In this example, the chgnet package and CHGNet 0.3.0 were used to calculate the density and volume per atom for 7 crystals that contain strontium, and the results are collected in the table below. The mean atomic mass in the table is not a calculated result. It follows directly from the chemical formula.

```
crystal    structure  density (g/cm³)  mean atomic mass (u)  volume per atom (Å³)
SrTiO3          P4mm              4.9                 36.70                12.354
Sr2MgMoO6       I4/m              5.1                 39.15                12.786
SrZn2O3         Cmmm              5.1                 44.40                14.407
SrZrO3           R3m              5.1                 45.37                14.898
Sr2TaAlO6      Fm-3m              6.5                 47.92                12.158
BaSrZr2O6      Fm-3m              5.5                 50.34                15.109
Sr2AlBiO6      Fm-3m              6.4                 50.72                13.117
```

One trend stands out: when the density is higher, the mean atomic mass is in most cases higher too. Exceptions do occur, such as Sr2TaAlO6 compared with BaSrZr2O6. With 6.5 g/cm³ against 5.5 g/cm³, Sr2TaAlO6 has the higher density, but its mean atomic mass (47.92 u) is lower than that of BaSrZr2O6 (50.34 u).

Compare the volumes per atom: 15.109 Å³ for BaSrZr2O6 and 12.158 Å³ for Sr2TaAlO6. This explains why BaSrZr2O6 is the less dense crystal even though its atoms are heavier, because density is mean atomic mass divided by volume per atom. The highest density belongs to Sr2TaAlO6, at 6.5 g/cm³. At the other end sits SrTiO3, whose density of 4.9 g/cm³ is the lowest in the table.